Here are the calculated formation energy, volume per atom, minimum optical phonon frequency and maximum zone-centre phonon frequency without LO shift of 10 crystals of space group R3m. Method: SevenNet-0+D3(BJ), run in SevenNet.

| crystal | formation energy (eV/atom) | volume per atom (Å³) | min. optical phonon at Γ (cm⁻¹) | max. phonon at Γ, no LO shift (cm⁻¹) |
|---|---|---|---|---|
| Y2ScInN4 | -1.42 | 13.2 | 90.3 | 547 |
| NbSbN2Cl2 | -0.65 | 17.9 | 81.3 | 542 |
| Mg2Sn3O5 | -1.64 | 15.4 | -30.7 | 529 |
| Al2GaIn4P7 | -0.29 | 23.1 | 30.4 | 420 |
| AuBiAsBr | -0.03 | 31.0 | -63.0 | 262 |
| WTeSe | -0.38 | 22.5 | 87.8 | 246 |
| GaSbAs2 | -0.01 | 27.4 | 25.6 | 240 |
| GaInTeSe | -0.36 | 29.3 | 25.2 | 236 |
| MnCdTe2 | -0.21 | 32.4 | 26.2 | 183 |
| NaBiAsBr | -0.77 | 27.9 | 41.4 | 164 |

Where the maximum zone-centre phonon frequency without LO shift is higher, the volume per atom is usually smaller. AuBiAsBr and GaSbAs2 break the trend. With 262 cm⁻¹, the maximum zone-centre phonon frequency without LO shift of AuBiAsBr is higher than the 240 cm⁻¹ of GaSbAs2. The volume per atom of AuBiAsBr is larger, though: 31.0 Å³ against 27.4 Å³. The mean maximum zone-centre phonon frequency without LO shift is 222 cm⁻¹ for the 3 crystals that contain tellurium and 386 cm⁻¹ for the rest.

Imaginary phonon frequencies appear in the table as negative numbers. Any one of them shows that the structure is not stable as it is.